Maximum zone-centre phonon frequency without LO shift and mean nearest-neighbour distance for a set of crystals that contain oxygen

This table holds 20 crystals that contain oxygen. For each one it gives the maximum zone-centre phonon frequency without LO shift and mean nearest-neighbour distance, as calculated with PET-OMat-S in UPET. The calculations say nothing about whether each crystal can be made. Some of them exist only on paper.

\begin{tabular}{lrrr}
\hline
crystal & structure & max. phonon at Γ, no LO shift (cm⁻¹) & mean nearest-neighbour distance (Å) \\
\hline
KBO2 & Fd-3m & 1028.03 & 1.844 \\
HfSi2GeO8 & Pmmm & 916.45 & 1.861 \\
WSi2GeO8 & Pmmm & 909.54 & 1.849 \\
MgVSbO6 & Cm & 907.36 & 1.870 \\
Si3GeO8 & Immm & 876.79 & 1.787 \\
Li2HfWO6 & R3 & 864.41 & 1.972 \\
ScNb2VO8 & C222 & 831.84 & 2.019 \\
MgTi2PbO6 & Pmm2 & 795.76 & 1.942 \\
TiVO4 & Cmmm & 763.83 & 1.961 \\
PbTiO3 & P4mm & 753.81 & 1.995 \\
HfTi2WO8 & Cmm2 & 749.49 & 1.987 \\
Sr2FeOsO6 & P4/mmm & 732.52 & 2.131 \\
Sr2FeTeO6 & Fm-3m & 725.54 & 2.142 \\
TiTa3O8 & P2/m & 686.00 & 2.008 \\
AlFe2SbO6 & R3 & 684.02 & 1.981 \\
ScAlFe2O6 & R3 & 647.79 & 1.961 \\
Sc2AlFeO6 & R3 & 646.42 & 1.967 \\
SrScMnFeO6 & R3 & 612.18 & 2.025 \\
Fe3Au3O8 & R32 & 608.36 & 1.985 \\
LaTiSO2 & P4/mmm & 446.60 & 2.249 \\
\hline
\end{tabular}

The mean nearest-neighbour distance is largest for LaTiSO2 (2.249 Å) and smallest for Si3GeO8 (1.787 Å). The table shows a trend. When the mean nearest-neighbour distance is larger, the maximum zone-centre phonon frequency without LO shift is mostly lower. Among the departures from this tendency is ScNb2VO8. Its mean nearest-neighbour distance of 2.019 Å exceeds the 1.961 Å of ScAlFe2O6, whereas its maximum zone-centre phonon frequency without LO shift (831.84 cm⁻¹) is higher than the 647.79 cm⁻¹ found for ScAlFe2O6. Compare Li2HfWO6 with Fe3Au3O8. Their mean nearest-neighbour distance is close, 1.972 Å and 1.985 Å. But the maximum zone-centre phonon frequency without LO shift is 864.41 cm⁻¹ for Li2HfWO6 and 608.36 cm⁻¹ for Fe3Au3O8.